The values in the following table, the formation energy, mean nearest-neighbour distance and density of 9 crystals of three elements, were obtained from optB88-vdW calculations in SIESTA. The mean atomic mass listed here follows from the formula and is not an outcome of the calculations.

| crystal | formation energy (eV/atom) | mean atomic mass (u) | mean nearest-neighbour distance (Å) | density (g/cm³) |
|---|---|---|---|---|
| MnBi2Te4 (R-3m) | −0.18 | 140 | 3.03 | 7.1 |
| CuBiCl4 (C2/m) | −1.07 | 69 | 2.62 | 4.7 |
| RbNiCl3 (P6_3/mmc) | −1.57 | 50 | 2.62 | 3.4 |
| In6AsP5 (Cm) | −0.22 | 77 | 2.60 | 4.6 |
| TaIrSi (Pnma) | −0.73 | 134 | 2.50 | 14.7 |
| VCoSi2 (Pmmm) | −0.22 | 42 | 2.49 | 5.7 |
| ScNbS4 (P2/m) | −1.61 | 44 | 2.48 | 3.5 |
| HfMnB (P-62m) | −0.57 | 81 | 2.36 | 10.9 |
| AlB2N3 (Fmm2) | −1.39 | 15 | 1.53 | 2.5 |

The density and the mean atomic mass largely go together: a higher density usually comes with a higher mean atomic mass. VCoSi2 and RbNiCl3 provide a counterexample. The density of VCoSi2 is higher (5.7 g/cm³ against 3.4 g/cm³), but the mean atomic mass of VCoSi2 is lower (42 u against 50 u). The lower density of RbNiCl3 compared with VCoSi2 comes entirely from the space its atoms occupy. Its atoms are heavier on average, but its volume per atom of 24.155 Å³, against 12.082 Å³ for VCoSi2, more than offsets this, as density is mass per atom divided by volume per atom. Of the crystals in the table, TaIrSi has the highest density, at 14.7 g/cm³, while AlB2N3 has the lowest, at 2.5 g/cm³.